### Films with (001) faces: mean nearest-neighbour distance, work function and surface energy

The table lists 16 films with (001) faces with their mean nearest-neighbour distance, work function and surface energy. All values were calculated with PBE in VASP.

```
crystal        crystal structure    film  mean nearest-neighbour distance (Å)  work function (eV)  surface energy (J/m²)
CoSi(001)                  P2_13   8.9 Å                                2.310                4.50                   1.91
Al2Ga(001)                I4/mmm  11.7 Å                                2.881                4.27                   0.92
SnTeS(001)                 F-43m  11.3 Å                                2.695                5.15                   0.15
YNi(001)                    Pnma   8.2 Å                                2.616                3.12                   1.29
CoNiSiGe(001)             P2_1/m  11.9 Å                                2.294                4.42                   1.60
AlCo2Bi(001)                P2_1  10.0 Å                                2.421                4.04                   0.75
AlCo(001)                  P2_13   4.6 Å                                2.362                4.16                   1.95
ScBN2(001)                  C2/m   4.9 Å                                1.663                4.52                   0.37
Al9Ir2(001)               P2_1/c   8.7 Å                                2.500                4.36                   1.58
Pt2Mo(001)                  Immm   4.2 Å                                2.773                5.62                   2.38
Ta(001)                      bcc  16.6 Å                                2.828                3.82                   2.48
ZrNi(001)                   Cmcm  12.2 Å                                2.603                3.85                   1.85
AlPt(001)                  P2_13   7.4 Å                                2.546                4.55                   1.36
WSiGe(001)                  Cmcm   7.0 Å                                2.545                4.36                   1.84
NbC(001)               rock salt   9.0 Å                                2.142                3.57                   1.41
AuSn4(001)                  Ccce   9.8 Å                                2.829                4.30                   0.42
```

Of all crystals here, Al2Ga(001) has the largest mean nearest-neighbour distance. Its value is 2.881 Å. The smallest mean nearest-neighbour distance belongs to ScBN2(001), with 1.663 Å. In this table, the work function and the mean nearest-neighbour distance show no clear relation. The work function is almost equal for CoSi(001) (4.50 eV) and ScBN2(001) (4.52 eV). The mean nearest-neighbour distance is not: 2.310 Å for CoSi(001), 1.663 Å for ScBN2(001).